Summary of calculated maximum atomic spin moment and gap between filled and empty levels in point defects in crystals that contain germanium

We calculated the maximum atomic spin moment and gap between filled and empty levels of 11 point defects in crystals that contain germanium with HSE06, using VASP, and collect the results here. Before these calculations, all structures had been relaxed with PBE.

| crystal | crystal structure | defect | max. spin moment of an atom (μB) | gap between filled and empty levels (eV) |
|---|---|---|---|---|
| Ge3N4 | Fd-3m | In-doped, cell of 28 atoms | 0.17 | 0.0 |
| SiGeO4 | I-4 | In-doped, +2.25% biaxial strain in the (001) plane, cell of 24 atoms | 0.19 | 0.6 |
| GeS2 | – | Ge vacancy, sheet, cell of 35 atoms | 0.42 | 1.7 |
| GeSnO4 | Cmmm | Sn vacancy, cell of 23 atoms | 0.53 | 0.0 |
| Si3Ge3N8 | R3 | B-doped, cell of 28 atoms | 0.11 | 0.0 |
| Si2GeN4 | Cc | V-doped, cell of 28 atoms | 0.98 | 2.5 |
| TiGeO4 | Pnc2 | Al-doped, cell of 24 atoms | 0.30 | 0.2 |
| Si2GeO6 | C2 | Al-doped, cell of 36 atoms | 0.25 | 0.6 |
| Si5GeN8 | Pm | Si vacancy (site 2 of 5), cell of 27 atoms | 0.63 | 0.8 |
| Li2Be2GeS | P4mm | Be-on-Ge antisite, cell of 24 atoms | 0.00 | 0.0 |
| CrGeTe3 | – | 16.7% V, sheet | 3.43 | 1.1 |

There is a tendency for the maximum atomic spin moment and the gap between filled and empty levels to rise together, so a larger maximum atomic spin moment usually comes with a larger gap between filled and empty levels. The trend does not hold for the Sn vacancy in GeSnO4 and In-doped SiGeO4. With 0.53 μB against 0.19 μB, the Sn vacancy in GeSnO4 has the larger maximum atomic spin moment, and still its gap between filled and empty levels, at 0.0 eV, is smaller than that of In-doped SiGeO4, at 0.6 eV. A second exception is the Si vacancy in Si5GeN8 against the Ge vacancy in GeS2: the Si vacancy in Si5GeN8 has the larger maximum atomic spin moment (0.63 μB against 0.42 μB), yet its gap between filled and empty levels of 0.8 eV is smaller than the 1.7 eV of the Ge vacancy in GeS2.